Results for point defects in crystals that contain silicon: gap between filled and empty levels and maximum atomic spin moment

The table lists the gap between filled and empty levels and maximum atomic spin moment of 10 point defects in crystals that contain silicon, calculated with PBE0@PBE in GPAW. All calculations use structures previously relaxed with PBE.

```
crystal     crystal structure                            defect  gap between filled and empty levels (eV)  max. spin moment of an atom (μB)
Si5GeN8                    Pm         S-doped, cell of 28 atoms                                      2.27                             0.116
MgZnSi2N4                P2_1                           6.25% C                                      2.56                             0.201
Si3N4                   I-43d         C-doped, cell of 28 atoms                                      2.98                             0.222
Si3Ge3N8                   Pm                           12.5% C                                      2.10                             0.225
SiSnC2                   P3m1  C interstitial, cell of 37 atoms                                      1.88                             0.231
SiC                    P6_3mc                          16.7% Sb                                      1.84                             0.235
Si3GeSn2N8                 Pm                           12.5% C                                      2.15                             0.242
SnSiO4                     P2                           8.33% N                                      2.77                             0.277
Si3GeO8                  P2/m                           6.25% N                                      3.28                             0.291
SiO2                 P4_12_12      Si vacancy, cell of 23 atoms                                      2.52                             0.561
```

The maximum atomic spin moment does not follow the gap between filled and empty levels in any clear way here. Si3GeO8 with 6.25% N has the largest gap between filled and empty levels, 3.28 eV, while SiC with 16.7% Sb has the smallest, 1.84 eV.